Computed density of states near the Fermi level, formation energy and mean nearest-neighbour distance of crystals of two elements

This table gives the density of states near the Fermi level, formation energy and mean nearest-neighbour distance of 14 crystals of two elements. The values are results of calculations with WC in GPAW 26.7.0. Unlike the other columns, the mean atomic mass requires no calculation. The formula determines it.

```
crystal,DOS within 0.2 eV of the Fermi level (states/eV per atom),mean atomic mass (u),formation energy (eV/atom),mean nearest-neighbour distance (Å)
V3Al (Pm-3n),1.96,44.95,-0.129,2.454
Ni3Au (Cu3Au type),1.67,93.26,0.103,2.588
TaNb (R-3m),1.45,136.93,0.303,2.827
AgRu (P4/mmm),1.40,104.47,0.647,2.627
TaSn (zinc blende),1.14,149.83,1.614,2.701
CrFe3 (P4/mmm),1.04,54.88,0.056,2.429
CoSn (CsCl type),1.01,88.82,0.091,2.694
CaPd5 (P6/mmm),0.88,95.36,-0.345,2.718
TiCu (CsCl type),0.86,55.71,-0.064,2.638
ZrN (rock salt),0.32,52.62,-1.949,2.274
Al5W (R32),0.26,53.12,-0.148,2.717
TaSe4 (P4/mcc),0.25,99.37,-0.544,2.570
WO2 (P4_2/mnm),0.24,71.95,-1.966,1.966
TaS4 (P4/mcc),0.23,61.84,-0.658,2.264
```

A trend is visible. Crystals with a higher formation energy mostly show a higher density of states near the Fermi level. Not every pair follows this. TaSn has a formation energy of 1.614 eV/atom, and V3Al one of -0.129 eV/atom. The density of states near the Fermi level of TaSn is lower, however, at 1.14 states/eV per atom compared with 1.96 states/eV per atom.